The values in this table were calculated, not taken from elsewhere: band gap, density of states near the Fermi level and minimum optical phonon frequency for 19 crystals that contain nitrogen, from PBE runs in the unnamed plane-wave code.

```
crystal    structure  band gap (eV)  DOS within 0.2 eV of the Fermi level (states/eV per atom)  min. optical phonon at Γ (cm⁻¹)
TaNbN2        P4/mmm           0.00                                                       0.41                          -301.01
NbRuN2        P4/mmm           0.00                                                       0.53                          -242.98
RuMoN2          R-3m           0.00                                                       0.73                          -189.06
Zr2Hf2N3         R3m           0.00                                                       0.65                            36.21
Ga3As2N         P3m1           0.00                                                       0.10                            54.15
Hf5C2N3         R-3m           0.00                                                       0.23                            74.87
WMo3N4         P-3m1           0.00                                                       0.38                            88.09
Cr2CN         P4/mmm           0.00                                                       0.73                           104.02
Sc5PN4          R-3m           0.00                                                       0.17                           110.42
Al2GaAsN2       Imm2           0.00                                                       0.14                           118.33
NbMo3C2N2       P3m1           0.00                                                       0.28                           133.39
ZrTaN2         P-3m1           0.00                                                       0.43                           139.15
TiTaN2          Imm2           0.00                                                       0.65                           139.61
Zr6CN3            R3           0.00                                                       0.62                           140.06
ZrWN2          P-3m1           0.00                                                       0.30                           153.33
Sc2VN3         P-3m1           0.00                                                       0.29                           157.71
ZrTa2N3        P-62m           0.00                                                       0.25                           162.50
NbAlN2         P-3m1           0.00                                                       0.26                           206.65
WN           WC type           0.00                                                       0.52                           450.21
```

Across these crystals, knowing the minimum optical phonon frequency told little about the density of states near the Fermi level. The table of phonon frequencies used negative values to mark imaginary frequencies. A structure with one of these was not stable as it stood.